Calculated mean nearest-neighbour distances of crystals that contain molybdenum

Below are 10 crystals that contain molybdenum with their mean nearest-neighbour distances, as calculated in UPET with PET-OMAD-S. Unlike the other columns, the mean atomic mass needs no calculation beyond the formula.

\begin{tabular}{lrr}
\hline
crystal & mean nearest-neighbour distance (Å) & mean atomic mass (u) \\
\hline
Co3Ru3WMo (P-6m2) & 2.5768 & 95 \\
NbWMo2 (F-43m) & 2.7436 & 117 \\
VCrMo2N4 (P-6m2) & 2.0594 & 44 \\
Mo6SnPb (Pm-3) & 2.5920 & 113 \\
BaSr2TiMoO8 (R3m) & 1.9433 & 45 \\
ZrMoO5 (Pmn2\_1) & 1.8830 & 38 \\
AlMo3 (Immm) & 2.6442 & 79 \\
Zr3MoN4 (Cmmm) & 2.2358 & 53 \\
CrMo3 (Fm-3m) & 2.6521 & 85 \\
TaWMo2Si8 (I-4m2) & 2.6118 & 65 \\
\hline
\end{tabular}

On the whole, the mean nearest-neighbour distance and the mean atomic mass go up together: a larger mean nearest-neighbour distance tends to come with a higher mean atomic mass. The trend breaks for AlMo3 and Co3Ru3WMo. AlMo3 has a mean nearest-neighbour distance of 2.6442 Å and Co3Ru3WMo one of 2.5768 Å, yet the mean atomic mass is 79 u for AlMo3 and 95 u for Co3Ru3WMo, so lower for AlMo3. The mean nearest-neighbour distance hardly differs between Mo6SnPb (2.5920 Å) and TaWMo2Si8 (2.6118 Å). The mean atomic mass does, though: 113 u for Mo6SnPb, 65 u for TaWMo2Si8.